Crystals that contain germanium: calculated mean nearest-neighbour distance, density and formation energy

We calculated the mean nearest-neighbour distance, density and formation energy of 12 crystals that contain germanium with PBE in Quantum ESPRESSO 7.5. The results are collected in the table.

| crystal | mean nearest-neighbour distance (Å) | density (g/cm³) | formation energy (eV/atom) |
|---|---|---|---|
| Si2GeC (Pmm2) | 2.0958 | 3.7 | 0.373 |
| GaGeSbTe4 (I-4m2) | 2.8529 | 6.0 | -0.017 |
| CaBe2Ge2 (P4/nmm) | 2.4947 | 4.2 | -0.266 |
| GeSnO4 (C2) | 1.8488 | 3.6 | -1.431 |
| SiGe3 (P6_3mc) | 2.4466 | 4.5 | 0.026 |
| Ge2SnPb (P-4m2) | 2.7287 | 6.2 | 0.148 |
| GeBi2Te2S2 (R-3m) | 2.9101 | 6.9 | -0.013 |
| Fe12Pt2SiGe (I4/mmm) | 2.5218 | 9.8 | -0.130 |
| GeSnTe2 (P4/mmm) | 3.1105 | 6.2 | -0.152 |
| SiGe3 (P3m1) | 2.4501 | 4.5 | 0.033 |
| CaNi2Ge2 (I4/mmm) | 2.5304 | 6.0 | -0.537 |
| Zn2Cd2SiGeS8 (C2/m) | 2.3967 | 4.1 | -0.440 |

The density ranges from 3.6 g/cm³ for GeSnO4 to 9.8 g/cm³ for Fe12Pt2SiGe. In general, the mean nearest-neighbour distance is larger where the density is higher. Fe12Pt2SiGe does not follow this tendency: its density is higher than that of GaGeSbTe4 (9.8 g/cm³ compared with 6.0 g/cm³), yet its mean nearest-neighbour distance is smaller (2.5218 Å compared with 2.8529 Å).